## Maximum shift of a host atom and gap between filled and empty levels of point defects in crystals that contain oxygen

This record gives calculated maximum shift of a host atom and gap between filled and empty levels for 11 point defects in crystals that contain oxygen. The calculations were run in VASP with r2SCAN.

| crystal | crystal structure | defect | max. shift of a host atom (Å) | gap between filled and empty levels (eV) |
|---|---|---|---|---|
| ZnAl2O4 | spinel | Al-on-Zn antisite, cell of 28 atoms | 0.137 | 0.00 |
| Mg2TiGeO6 | R3 | Cu interstitial, cell of 41 atoms | 0.299 | 0.07 |
| Ag5HgSbO6 | P-31c | Sb-on-Ag antisite (3-fold site), cell of 26 atoms | 0.599 | 0.09 |
| ZnSnO3 | R32 | Zn vacancy, cell of 39 atoms | 0.232 | 0.14 |
| ZrHfGe2O8 | I-4 | Ge vacancy (site 1 of 2), cell of 23 atoms | 0.138 | 1.19 |
| SiGeSn2O8 | Immm | Ge-on-Sn antisite, cell of 24 atoms | 0.117 | 1.95 |
| MgZnSnO4 | Imma | Zn-on-Mg antisite, cell of 28 atoms | 0.011 | 1.98 |
| CaH2CClO3 | C2/m | C interstitial, cell of 33 atoms | 0.795 | 2.08 |
| Ga3PO7 | R3m | O vacancy (3-fold site), cell of 32 atoms | 0.695 | 3.31 |
| GeO2 | P4_12_12 | O vacancy, cell of 23 atoms | 0.379 | 4.24 |
| SiO2 | P4_2/mnm | O vacancy, cell of 23 atoms | 0.080 | 4.24 |

The maximum shift of a host atom and the gap between filled and empty levels appeared unrelated for this set.